The table lists the change in volume per atom and maximum gap near the Fermi level of 8 arsenic-doped crystals that contain nitrogen, calculated with PBE in VASP.

```
crystal  crystal structure                      defect  change in volume (%)  max. gap near the Fermi level (eV)
Si2N2O              Cmc2_1  As-doped, cell of 30 atoms                 2.659                               2.829
Al5GaN6               P31m  As-doped, cell of 36 atoms                 4.771                               2.300
GaAlN2                  Cm  As-doped, cell of 36 atoms                 4.765                               1.774
AlGa2N3               P3m1  As-doped, cell of 36 atoms                 4.750                               1.531
AlGa5N6               P3m1  As-doped, cell of 36 atoms                 4.411                               1.128
GaN            zinc blende  As-doped, cell of 54 atoms                 3.025                               0.863
Ga3AlN4               P3m1  As-doped, cell of 32 atoms                 5.170                               0.631
Sr3SbN               Pm-3m  As-doped, cell of 35 atoms                -0.744                               0.290
```

No crystal in the table exceeds the maximum gap near the Fermi level of As-doped Si2N2O, which is 2.829 eV. None falls below that of As-doped Sr3SbN, which is 0.290 eV. Within this set, the maximum gap near the Fermi level does not follow the change in volume per atom in any recognizable way.